### Point defects in crystals that contain lithium: calculated maximum atomic spin moment and gap between filled and empty levels

Each of the 8 point defects in crystals that contain lithium in the table was calculated with PBEsol in VASP, and the columns give the resulting maximum atomic spin moment and gap between filled and empty levels. Before these calculations, all structures had been relaxed with PBE.

```
crystal      crystal structure                                    defect  max. spin moment of an atom (μB)  gap between filled and empty levels (eV)
Na4Li2MnCl8             I4/mmm  far pair of Br dopants, cell of 30 atoms                             4.445                                       2.4
Li2TaNbO6                   R3              Nb vacancy, cell of 39 atoms                             0.823                                       0.0
Li6MoGeO8                   P2                                   6.25% F                             0.748                                       0.5
LiI                   wurtzite                Te-doped, cell of 36 atoms                             0.399                                       0.4
LiInSe2                 Pna2_1              In vacancy, cell of 31 atoms                             0.250                                       0.1
LiScS2                    R-3m                Sb-doped, cell of 28 atoms                             0.220                                       0.0
NaLiC2                      C2                Ba-doped, cell of 24 atoms                             0.132                                       0.0
LiTaO3                     R3c       Li-on-Ta antisite, cell of 40 atoms                             0.002                                       0.0
```

Crystals with a larger gap between filled and empty levels mostly have a larger maximum atomic spin moment as well, though not without exception. Compare the In vacancy in LiInSe2 and the Nb vacancy in Li2TaNbO6: the gap between filled and empty levels is 0.1 eV for the In vacancy in LiInSe2 and 0.0 eV for the Nb vacancy in Li2TaNbO6, yet the maximum atomic spin moment of the In vacancy in LiInSe2, 0.250 μB, is smaller than that of the Nb vacancy in Li2TaNbO6, 0.823 μB.